We calculated the maximum atomic spin moment and formation energy of 10 crystals that contain sodium. The method was PBE+U. The program was VASP. The results are collected in the table below. One column is different from the others. The mean atomic mass comes from the formula, not from the calculations.

```
crystal            mean atomic mass (u)  max. spin moment of an atom (μB)  formation energy (eV/atom)
Na2Ni2O3 (P2_1/c)                 30.19                               1.7                       -1.28
Na3LiNiO3 (Cc)                    22.82                               1.6                       -1.48
NaFeW2O8 (P2/c)                   47.88                               4.3                       -2.13
Na2VMnO4 (C2/m)                   26.98                               4.5                       -2.18
NaCrW2O8 (P2/c)                   47.55                               2.9                       -2.26
KNa3Ni4F12 (Pm)                   28.54                               1.8                       -2.62
NaNb4V5O18 (Cm)                   33.48                               1.9                       -2.69
Na2VSi3O9 (R3)                    21.68                               1.0                       -2.87
NaLa2VO6 (C2/m)                   44.77                               0.0                       -3.18
NaGdTiO4 (Pbcm)                   41.73                               6.8                       -3.35
```

The formation energy does not rise or fall in any clear way with the mean atomic mass. For these crystals, the two seem unrelated. Which crystal has the highest formation energy? The answer is Na2Ni2O3, with -1.28 eV/atom. The lowest formation energy is found for NaGdTiO4, with -3.35 eV/atom. Now split the table into two groups. 3 crystals contain nickel. Their mean formation energy is -1.79 eV/atom. The remaining crystals have a mean formation energy of -2.67 eV/atom.